Maximum atomic spin moment and formation energy of crystals that contain phosphorus

For each of 7 crystals that contain phosphorus, maximum atomic spin moment and formation energy are given. These were obtained with PBE, run in VASP 6.6.1.

| crystal | structure | max. spin moment of an atom (μB) | formation energy (eV/atom) |
|---|---|---|---|
| LuNi3Rh3P4 | P-6m2 | 0.00 | -0.753 |
| V2Fe3RuP12 | P2/m | 0.71 | -0.446 |
| Fe2Ni2SiP | Pmc2_1 | 1.49 | -0.459 |
| LaMn5P3 | Cmcm | 1.81 | -0.701 |
| CrFeCo2P2 | P-62m | 1.88 | -0.553 |
| CsCrP2Te7 | C2 | 2.85 | -0.139 |
| La5Cr3P | P6_3/mcm | 3.71 | 0.105 |

At 3.71 μB, the maximum atomic spin moment of La5Cr3P is the largest in the table. The smallest is that of LuNi3Rh3P4, at 0.00 μB. A larger maximum atomic spin moment mostly goes with a higher formation energy here. Against this trend, the formation energy of LaMn5P3 (-0.701 eV/atom) is lower than that of V2Fe3RuP12 (-0.446 eV/atom), even though the maximum atomic spin moment of LaMn5P3 (1.81 μB) is larger than that of V2Fe3RuP12 (0.71 μB). The 3 crystals that contain chromium have a mean maximum atomic spin moment of 2.81 μB, the others a mean of 1.00 μB.